The table below lists the density and band gap of 16 crystals of space group P3m1, all calculated with SCAN in GPAW 26.7.0.

```
crystal     density (g/cm³)  band gap (eV)
LiAlO2                2.741           2.74
Al2AsP                3.069           2.05
B2AsP                 4.200           1.26
Ga2AsP                4.708           1.23
ScCuS2                3.972           1.13
AlInAs2               4.776           0.94
SiSn                  4.526           0.61
InAlSb2               5.068           0.54
In2AsP                5.197           0.43
SiGe15                5.145           0.20
Si3Sn                 3.615           0.17
AlIn2SbAs2            5.180           0.00
Si3Ge4Pb              5.170           0.00
Ga4AsN3               5.870           0.00
Al2NiCu               5.601           0.00
Al2CuPt               8.986           0.00
```

Crystals with a larger band gap mostly have a lower density, although this is a tendency rather than a strict rule. Compare AlInAs2 with Si3Sn. Although AlInAs2 has the larger band gap of the two (0.94 eV against 0.17 eV), its density of 4.776 g/cm³ is higher than the 3.615 g/cm³ of Si3Sn. Split the table into the 4 crystals that contain phosphorus and the rest. The mean band gap is 1.24 eV in the first group and 0.53 eV in the second. The series B2AsP 1.26 eV, Al2AsP 2.05 eV, Ga2AsP 1.23 eV, In2AsP 0.43 eV changes only one element, down the same group, yet the band gap shows no steady trend.